### Worked example: band gap and mean nearest-neighbour distance for films that contain fluorine

This exercise uses calculated data for 12 films that contain fluorine. The table gives band gap and mean nearest-neighbour distance, obtained with PBEsol in SIESTA.

```
crystal        crystal structure                              film  band gap (eV)  mean nearest-neighbour distance (Å)
CaF2(111)               fluorite                            15.7 Å            7.1                                2.344
MgF2(100)                 rutile                             6.9 Å            6.2                                1.962
NaF(001)               rock salt                            11.6 Å            6.1                                2.318
SrF2(311)               fluorite                             5.3 Å            5.3                                2.300
MgZnF4(100)              P-42_1m                             9.5 Å            4.8                                1.980
PbF2(001)               P4_12_12                            10.0 Å            4.2                                2.367
CdF2(110)               fluorite                             5.8 Å            2.7                                2.292
ZnCdPF(11-20)              P-6m2                             8.1 Å            0.9                                2.325
Si4F(111)                      –  13 Å, H-capped, F at the surface            0.7                                2.072
FeNiF4(010)                 Cmmm                            13.4 Å            0.0                                2.006
Li2F(11-20)            CdI2 type                             5.8 Å            0.0                                1.889
Ge2Sn2F(0001)                  –  14 Å, H-capped, F at the surface            0.0                                2.321
```

Plotting the mean nearest-neighbour distance against the band gap would give a scattered picture. In this table the two show no clear connection.